### Table of elastic constant C12, elastic constant C33 and longitudinal speed of sound for crystals that contain silver

This table gives calculated values of the elastic constant C12, elastic constant C33 and longitudinal speed of sound for 14 crystals that contain silver, obtained with EAM in LAMMPS. Unlike the calculated properties, the mean atomic mass requires nothing beyond the formula.

| crystal | structure | C12 (GPa) | mean atomic mass (u) | C33 (GPa) | longitudinal speed of sound (km/s) |
|---|---|---|---|---|---|
| Al9CuAg2 | P4/mmm | 85.97 | 43.51 | 123.35 | 5.65 |
| Al5Ag3 | P4/mmm | 89.92 | 57.31 | 123.04 | 4.95 |
| Al3Cu4Ag3 | P3m1 | 102.72 | 65.87 | 158.74 | 4.59 |
| Co2NiAg | P4mm | 77.69 | 71.11 | 163.13 | 4.66 |
| AlCu2Ag2 | R3m | 89.60 | 73.96 | 160.44 | 4.35 |
| AlCoAg2 | R-3m | 105.45 | 75.41 | 212.28 | 4.89 |
| Co2AgPd | P-6m2 | 145.87 | 83.04 | 230.94 | 4.77 |
| CuAg | R-3m | 88.96 | 85.71 | 179.30 | 4.10 |
| ZrAg5 | P4/mmm | 67.05 | 105.10 | 119.49 | 3.73 |
| Ag2Pd7 | P-31m | 143.45 | 106.74 | 249.14 | 4.41 |
| CuAgPt2 | P4/mmm | 186.37 | 140.39 | 280.54 | 4.29 |
| Ag3Au2 | R-3m | 106.03 | 143.51 | 177.22 | 3.43 |
| AgPt | NiAs type | 188.89 | 151.48 | 190.25 | 3.93 |
| Ag6Au7 | R-3m | 110.10 | 155.85 | 182.82 | 3.26 |

Crystals with a higher elastic constant C12 tend to have a higher elastic constant C33. The tendency does not hold for Al5Ag3 and Co2NiAg. The elastic constant C12 of Al5Ag3, 89.92 GPa, is higher than that of Co2NiAg, 77.69 GPa, but its elastic constant C33, 123.04 GPa, is lower than the 163.13 GPa of Co2NiAg. No crystal in the table exceeds the elastic constant C33 of CuAgPt2, which is 280.54 GPa, and none falls below that of ZrAg5, which is 119.49 GPa.